For 11 crystals that contain tantalum, we calculated the formation energy, mean nearest-neighbour distance and density with SevenNet-l3i5, using SevenNet, and collect the results here.

```
crystal     structure  formation energy (eV/atom)  mean nearest-neighbour distance (Å)  density (g/cm³)
Ta3SbO10         P4mm                     −2.3167                                1.915            5.128
LaScTaNbO8        I-4                     −3.0605                                1.975            6.301
Rb2TaNbO6        Pmm2                     −2.4672                                2.111            6.370
Zr2Ta3NbN6      P-6m2                     −1.3113                                2.217           11.144
Zr2TaC3         P-6m2                     −0.5490                                2.225            7.449
TaNb2N3          Amm2                     −1.1418                                2.233           10.223
ZrTa2C3          Immm                     −0.7389                                2.244           11.476
HfTa3C2N2        P3m1                     −0.6410                                2.255           13.742
HfTaSi           Fmmm                     −0.6287                                2.666           12.342
Ta3NbRu4       I4/mmm                     −0.2829                                2.732           13.404
Ta2W3            R-3m                     −0.1535                                2.773           18.132
```

In this set, the mean nearest-neighbour distance is largest for Ta2W3 (2.773 Å) and smallest for Ta3SbO10 (1.915 Å). Crystals with a higher density tend to have a larger mean nearest-neighbour distance as well. Compare Zr2Ta3NbN6 and Zr2TaC3: Zr2Ta3NbN6 has the higher density, 11.144 g/cm³ against 7.449 g/cm³, yet its mean nearest-neighbour distance of 2.217 Å is smaller than the 2.225 Å found for Zr2TaC3.